We report maximum zone-centre phonon frequency without LO shift and longitudinal speed of sound of 8 crystals of two elements, all computed with r2SCAN using VASP 6.6.1.

| crystal | max. phonon at Γ, no LO shift (cm⁻¹) | longitudinal speed of sound (km/s) |
|---|---|---|
| Al2O3 (R-3c) | 762 | 11.011 |
| MnSi2 (P4/mmm) | 473 | 8.352 |
| SiGe (zinc blende) | 413 | 6.601 |
| AlNi (C2/m) | 399 | 6.833 |
| NbP (I4_1md) | 389 | 7.276 |
| TaN (rock salt) | 376 | 5.687 |
| CoSi2 (fluorite) | 351 | 7.704 |
| YGa2 (P6/mmm) | 279 | 5.241 |

Crystals with a higher longitudinal speed of sound mostly have a higher maximum zone-centre phonon frequency without LO shift as well. Compared with SiGe, CoSi2 has a higher longitudinal speed of sound, 7.704 km/s against 6.601 km/s, but a lower maximum zone-centre phonon frequency without LO shift, 351 cm⁻¹ against 413 cm⁻¹. Al2O3 has the highest maximum zone-centre phonon frequency without LO shift (762 cm⁻¹), YGa2 the lowest (279 cm⁻¹).